**Films that contain gallium: electron affinity and band gap**

The 15 films that contain gallium in the following table were each treated with optB88-vdW in SIESTA 5.4.2, and the table shows the calculated electron affinity and band gap. Each crystal structure was first relaxed with PBE, and the calculations were then performed on the relaxed structures.

| crystal | crystal structure | film | electron affinity (eV) | band gap (eV) |
|---|---|---|---|---|
| AlGa2As2N(010) | Imm2 | 7.7 Å | 4.3 | 0.210 |
| Ga2SbAs(11-20) | R3m | 4.2 Å | 3.8 | 1.230 |
| LiGaSe2(11-20) | R3m | 10.1 Å | 4.7 | 0.998 |
| GaInAs2(11-20) | P3m1 | 6.3 Å | 4.4 | 0.898 |
| ScAlGaN3(010) | Imm2 | 6.6 Å | 2.8 | 1.932 |
| LiGaS2(110) | I-42d | 10.0 Å | 3.6 | 2.744 |
| AlGa2As3(010) | Imm2 | 18.3 Å | 4.2 | 1.035 |
| AlGa2SbAs2(11-20) | P3m1 | 6.3 Å | 4.7 | 0.397 |
| AlGaInP3(010) | Imm2 | 8.0 Å | 4.1 | 1.306 |
| Al2GaP3(010) | Cc | 11.7 Å | 4.3 | 1.250 |
| GaN(10-10) | wurtzite | 8.4 Å | 4.3 | 1.479 |
| BaGa2As2(010) | P2_1/c | 20.2 Å | 3.6 | 0.668 |
| BaLaGaO4(100) | I4mm | 9.9 Å | 2.4 | 1.962 |
| Al2Ga3P5(11-20) | R3m | 7.8 Å | 4.2 | 1.381 |
| NaGaSe2(101) | I4/mcm | 9.9 Å | 3.4 | 1.958 |

As the electron affinity becomes larger, the band gap mostly becomes smaller, with some exceptions. The trend does not hold everywhere. Compare GaN(10-10) and BaGa2As2(010), with an electron affinity of 4.3 eV and 3.6 eV respectively. Although GaN(10-10) has the larger electron affinity, its band gap of 1.479 eV is larger than the 0.668 eV found for BaGa2As2(010).